**Calculated elastic constant C12, transverse speed of sound and elastic constant C44 for crystals of three elements**

The table lists elastic constant C12, transverse speed of sound and elastic constant C44 for 14 crystals of three elements. All values were calculated with SevenNet-l3i5 in SevenNet.

```
crystal	structure	C12 (GPa)	transverse speed of sound (km/s)	C44 (GPa)
AlCuO2	R-3m	79.30	3.81	33.54
ZrTiO2	P-6	169.52	3.69	107.70
Sc3GaN4	P-43m	128.58	3.53	66.46
AlIn4N5	R3m	97.33	2.94	44.06
BaMg4Si3	P4/mmm	34.58	2.80	22.69
Na2CuO2	I4/mmm	24.73	2.64	16.04
HfTiCl6	Fm-3m	13.41	2.60	11.37
TiBiO3	cubic perovskite	119.69	2.54	44.55
Sr2AsF	P4/mmm	36.81	2.25	13.05
SrPbF4	R-3m	46.01	2.20	31.09
KSnF3	cubic perovskite	20.92	2.10	8.59
Al2CuSe4	spinel	62.49	2.07	30.78
MgZn2Se3	P3m1	40.64	2.01	14.42
InCoAu2	P3m1	111.42	0.92	15.57
```

There is a tendency here. A higher elastic constant C12 mostly means a higher elastic constant C44. The tendency does not hold for InCoAu2 and SrPbF4. The elastic constant C12 is 111.42 GPa for InCoAu2 and 46.01 GPa for SrPbF4. The elastic constant C44 is 15.57 GPa for InCoAu2 and 31.09 GPa for SrPbF4, so lower for InCoAu2. Sr2AsF versus Na2CuO2 is likewise an exception. Elastic constant C12: 36.81 GPa for Sr2AsF, 24.73 GPa for Na2CuO2. So Sr2AsF has the higher elastic constant C12. Elastic constant C44: 13.05 GPa for Sr2AsF, 16.04 GPa for Na2CuO2. So its elastic constant C44 is lower.